Computed effective electron mass and band gap of crystals of 5 elements

Using GPAW and PBEsol, we determined the effective electron mass and band gap of 7 crystals of 5 elements. The table summarizes these results. The mean atomic mass in the table was obtained directly from the formula and not from the calculations.

<table>
<tr><th>crystal</th><th>structure</th><th>mean atomic mass (u)</th><th>electron mass (mₑ)</th><th>band gap (eV)</th></tr>
<tr><td>MgZn3Si2Sn2O12</td><td>R3</td><td>35.30</td><td>0.3</td><td>2.583</td></tr>
<tr><td>Ba4ZrHfTi2O12</td><td>I4/mmm</td><td>55.34</td><td>0.6</td><td>2.290</td></tr>
<tr><td>Al4In8SbAsP10</td><td>Cm</td><td>63.87</td><td>0.1</td><td>0.664</td></tr>
<tr><td>Al3In3Sb2As2P2</td><td>Cm</td><td>73.39</td><td>0.1</td><td>0.559</td></tr>
<tr><td>Ge2Pb4TeSe4S</td><td>Amm2</td><td>120.80</td><td>0.4</td><td>0.473</td></tr>
<tr><td>ZnCdCu4Si2Se8</td><td>Pm</td><td>69.99</td><td>0.1</td><td>0.411</td></tr>
<tr><td>Ag2HgSiTe3S</td><td>Cm</td><td>107.41</td><td>0.1</td><td>0.328</td></tr>
</table>

A higher mean atomic mass was, as a rule, accompanied by a smaller band gap. One deviation concerned Al3In3Sb2As2P2 and ZnCdCu4Si2Se8. Although Al3In3Sb2As2P2 had the higher mean atomic mass, with 73.39 u against 69.99 u, its band gap (0.559 eV) was larger than that of ZnCdCu4Si2Se8 (0.411 eV). Of the crystals listed, MgZn3Si2Sn2O12 had the largest band gap (2.583 eV) and Ag2HgSiTe3S the smallest (0.328 eV).